## Aluminium vacancies in crystals that contain oxygen: maximum atomic spin moment, outward shift of the neighbours, defect formation energy and maximum gap near the Fermi level

Below are calculated values of maximum atomic spin moment, outward shift of the neighbours, defect formation energy and maximum gap near the Fermi level for 7 aluminium vacancies in crystals that contain oxygen. The calculations used PBEsol in VASP 6.6.1.

| crystal | crystal structure | defect | max. spin moment of an atom (μB) | mean outward shift of neighbours (Å) | defect formation energy (eV) | max. gap near the Fermi level (eV) |
|---|---|---|---|---|---|---|
| AlInO3 | P6_3/mmc | Al vacancy, cell of 29 atoms | 0.459 | 0.20 | 12.020 | 2.215 |
| AlGa2InO6 | R3 | Al vacancy, cell of 39 atoms | 0.285 | 0.19 | 12.667 | 2.460 |
| SrAl4O7 | C2/c | Al vacancy (site 2 of 2), cell of 23 atoms | 0.611 | 0.20 | 13.106 | 3.502 |
| AlGaO3 | R3c | Al vacancy, cell of 39 atoms | 0.340 | 0.16 | 12.381 | 3.611 |
| LaAlO3 | Imma | Al vacancy, cell of 39 atoms | 0.225 | 0.10 | 12.287 | 3.683 |
| LuAl3O6 | R3 | Al vacancy (site 2 of 3), cell of 39 atoms | 0.354 | 0.16 | 11.359 | 5.038 |
| Al2SiO5 | P-1 | Al vacancy (site 4 of 4), cell of 31 atoms | 0.444 | 0.15 | 12.459 | 5.096 |

A larger outward shift of the neighbours usually goes with a smaller maximum gap near the Fermi level here. This is a tendency, not a strict rule. Compare the Al vacancy in SrAl4O7 with the Al vacancy in AlGa2InO6. The outward shift of the neighbours of the Al vacancy in SrAl4O7 is larger, at 0.20 Å versus 0.19 Å. Its maximum gap near the Fermi level, at 3.502 eV versus 2.460 eV, is larger all the same.

All defects here carry no charge. Atoms are exchanged with the pure elements in computing their energies.